The table below holds calculated values of formation energy, minimum direct gap and mean nearest-neighbour distance for 7 crystals that contain titanium. All of them come from rev-vdW-DF2 runs in VASP.

```
crystal                    formation energy (eV/atom)  minimum direct gap (eV)  mean nearest-neighbour distance (Å)
PbTiO3 (R3m)                                    -2.54                    2.243                                2.006
PbTiO3 (cubic perovskite)                       -2.53                    1.631                                2.136
Hf2TiS6 (P-31m)                                 -1.63                    0.992                                2.469
TiPtS4 (P2/m)                                   -0.90                    0.476                                2.417
Zr2TiS6 (C2/m)                                  -1.61                    0.418                                2.489
TiSn2Se3S3 (P3m1)                               -0.68                    0.323                                2.602
TiSn4Se2S8 (P3m1)                               -0.64                    0.222                                2.584
```

PbTiO3 (R3m) shows the lowest formation energy, -2.54 eV/atom, and TiSn4Se2S8 the highest, -0.64 eV/atom. A larger minimum direct gap tends to go with a lower formation energy. TiPtS4 breaks the pattern relative to Zr2TiS6. Its minimum direct gap is larger (0.476 eV against 0.418 eV), and still its formation energy is higher (-0.90 eV/atom against -1.61 eV/atom).